## Mean nearest-neighbour distance and surface energy across a set of films with (110) faces

For 15 films with (110) faces, we calculated the mean nearest-neighbour distance and surface energy with MACE-MPA-0 in MACE, and the results are listed in the table.

\begin{tabular}{lrrrr}
\hline
crystal & crystal structure & film & mean nearest-neighbour distance (Å) & surface energy (J/m²) \\
\hline
NiPdSi2(110) & Pmm2 & 6.8 Å & 2.3789 & 0.880 \\
CoRuSi2(110) & P4/mmm & 4.1 Å & 2.3989 & 1.408 \\
PaSO(110) & half-Heusler & 6.3 Å & 2.4115 & 0.032 \\
ZnCu3(110) & Pmmm & 6.3 Å & 2.5652 & 1.037 \\
Ti2ZnAg(110) & P4/mmm & 4.0 Å & 2.7267 & 1.362 \\
SiO2(110) & rutile & 15.0 Å & 1.7579 & 1.016 \\
ZnSnAs2(110) & I-42d & 8.3 Å & 2.5201 & 0.508 \\
MgSiP2(110) & I-42d & 4.1 Å & 2.2548 & 0.749 \\
V2MnFe(110) & P4/mmm & 4.0 Å & 2.4368 & 2.425 \\
Al2Cu(110) & antifluorite & 6.1 Å & 2.4817 & 1.128 \\
TaNi2(110) & I4/mmm & 6.7 Å & 2.5424 & 1.966 \\
ZnPb(110) & CsCl type & 7.8 Å & 3.1398 & 0.309 \\
SiGeO4(110) & I4\_1md & 6.5 Å & 1.7792 & 0.941 \\
Al2Pt(110) & antifluorite & 8.3 Å & 2.5206 & 1.145 \\
TlCuSe2(110) & I-42d & 8.3 Å & 2.4584 & 0.293 \\
\hline
\end{tabular}

Knowing the mean nearest-neighbour distance of a crystal here tells you little about its surface energy. The mean nearest-neighbour distance runs from 1.7579 Å for SiO2(110) up to 3.1398 Å for ZnPb(110).